The minimum direct gap, density and volume per atom given here for 13 crystals that contain gallium were obtained by calculation, using PBEsol as implemented in GPAW 26.7.0. The mean atomic mass depends only on the formula and is listed for reference, not as a calculated result.

<table>
<tr><th>crystal</th><th>minimum direct gap (eV)</th><th>mean atomic mass (u)</th><th>density (g/cm³)</th><th>volume per atom (Å³)</th></tr>
<tr><td>Al5GaP6 (P31m)</td><td>2.1</td><td>32.5</td><td>2.6</td><td>20.5</td></tr>
<tr><td>ZnGa2S4 (P-42m)</td><td>2.0</td><td>47.6</td><td>3.9</td><td>20.4</td></tr>
<tr><td>CsGaF4 (I-4m2)</td><td>5.3</td><td>46.4</td><td>3.9</td><td>19.9</td></tr>
<tr><td>Al4GaAs5 (Imm2)</td><td>1.4</td><td>55.2</td><td>4.0</td><td>23.0</td></tr>
<tr><td>ZnGa2S4 (Cccm)</td><td>0.5</td><td>47.6</td><td>4.1</td><td>19.2</td></tr>
<tr><td>Mg2GaAgSe4 (Pmn2_1)</td><td>1.4</td><td>67.8</td><td>4.4</td><td>25.3</td></tr>
<tr><td>ScGaSb2 (P3m1)</td><td>0.7</td><td>89.5</td><td>4.7</td><td>31.7</td></tr>
<tr><td>Al2GaInSbAs3 (P2_1)</td><td>0.6</td><td>73.1</td><td>4.8</td><td>25.5</td></tr>
<tr><td>Ga3AlAs4 (Amm2)</td><td>0.6</td><td>67.0</td><td>4.8</td><td>23.0</td></tr>
<tr><td>Ga3AlAs4 (Pmm2)</td><td>0.7</td><td>67.0</td><td>4.8</td><td>23.0</td></tr>
<tr><td>AlGa3Sb2As2 (Pmm2)</td><td>0.2</td><td>78.7</td><td>5.1</td><td>25.8</td></tr>
<tr><td>AlGa3Sb4 (Cm)</td><td>0.3</td><td>90.4</td><td>5.2</td><td>28.7</td></tr>
<tr><td>AlGaAg2Te4 (Pc)</td><td>0.6</td><td>102.9</td><td>5.7</td><td>29.8</td></tr>
</table>

- The density ranges from 2.6 g/cm³ for Al5GaP6 to 5.7 g/cm³ for AlGaAg2Te4.
- There is a tendency, with some exceptions, for the mean atomic mass to be higher in crystals where the density is higher.
- Compare Al2GaInSbAs3 with ScGaSb2. Although Al2GaInSbAs3 has the higher density (4.8 g/cm³, against 4.7 g/cm³ for ScGaSb2), its mean atomic mass of 73.1 u is lower than the 89.5 u of ScGaSb2.
- Averaged over the 4 crystals that contain antimony, the density is 5.0 g/cm³. For the remaining crystals the mean is 4.2 g/cm³.

These results do not tell whether every crystal listed can actually be made. Some are known only from calculations.